Each of the 13 crystals of space group I-4m2 that contain phosphorus in this table has its density, elastic constant C33, elastic constant C44 and estimated Vickers hardness from a SevenNet-0 calculation run in SevenNet.

```
crystal    density (g/cm³)  C33 (GPa)  C44 (GPa)  estimated Vickers hardness (GPa)
AlGa2PN2             4.397      128.3       54.6                               6.6
Al3As2P              3.213      109.3       43.8                               5.3
Al5AsP4              2.602      116.8       41.3                               5.0
Ga5AsP4              4.261      104.3       33.6                               4.3
Ga2InP3              4.269      106.2       31.4                               4.3
AlGa2P3              3.437      102.3       34.5                               4.3
AlIn2As2P            4.611       81.9       29.3                               3.8
In5As2P3             4.935       73.4       26.8                               3.7
GaIn2As2P            5.028       77.9       25.9                               3.5
In5Sb2P3             4.994       63.7       15.0                               2.2
In3Sb2P              5.196       55.8       15.2                               1.9
In5Sb3P2             5.147       57.2       14.8                               1.9
In2BAs2P             5.281      101.1        4.8                               1.7
```

Al5AsP4 has the lowest density in the set, 2.602 g/cm³, while that of In2BAs2P is the highest, at 5.281 g/cm³. A higher density generally goes with a lower estimated Vickers hardness here, although individual crystals may not follow it.

One pair that goes against it is AlGa2PN2 and AlGa2P3. Although AlGa2PN2 has the higher density, 4.397 g/cm³ compared with 3.437 g/cm³, its estimated Vickers hardness of 6.6 GPa is higher than the 4.3 GPa of AlGa2P3. Among the 8 crystals that contain indium, the mean density is 4.933 g/cm³, compared with 3.582 g/cm³ among the others.